Worked example with crystals that contain cadmium: maximum atomic spin moment and degree of spin polarisation near the Fermi level

The table below lists the maximum atomic spin moment and degree of spin polarisation near the Fermi level of 13 crystals that contain cadmium, all calculated with r2SCAN in VASP. As a preparation step, all crystal structures were relaxed with PBE.

| crystal | max. spin moment of an atom (μB) | degree of spin polarisation (%) |
|---|---|---|
| CrCd2O4 (I4/mmm) | 2.0 | 99.53 |
| CdCuO2 (R3m) | 0.6 | 91.94 |
| SrDyCdSbO6 (F-43m) | 5.0 | 91.41 |
| CdCu2O3 (P3m1) | 0.6 | 84.17 |
| SmCd (CsCl type) | 5.4 | 83.95 |
| MnCdTe2 (P4/mmm) | 4.5 | 79.15 |
| Mn2CdSb (P-6m2) | 3.9 | 52.67 |
| CdNiSe2 (R3m) | 1.2 | 32.45 |
| Mn6Cd2CN (P4/mmm) | 3.6 | 31.81 |
| Cd3CoAgRu3 (P4mm) | 2.1 | 19.18 |
| Cd3CoAgPt3 (P4mm) | 2.0 | 10.70 |
| Cd3CoCu3Ag (P4mm) | 1.9 | 7.78 |
| Cd2FeAgTe4 (Cm) | 3.5 | 7.27 |

Even with almost the same degree of spin polarisation near the Fermi level, 84.17 % for CdCu2O3 and 83.95 % for SmCd, these two crystals differ clearly in maximum atomic spin moment, at 0.6 μB and 5.4 μB. Next, look at degree of spin polarisation near the Fermi level against maximum atomic spin moment. Here the values do not follow any clear pattern.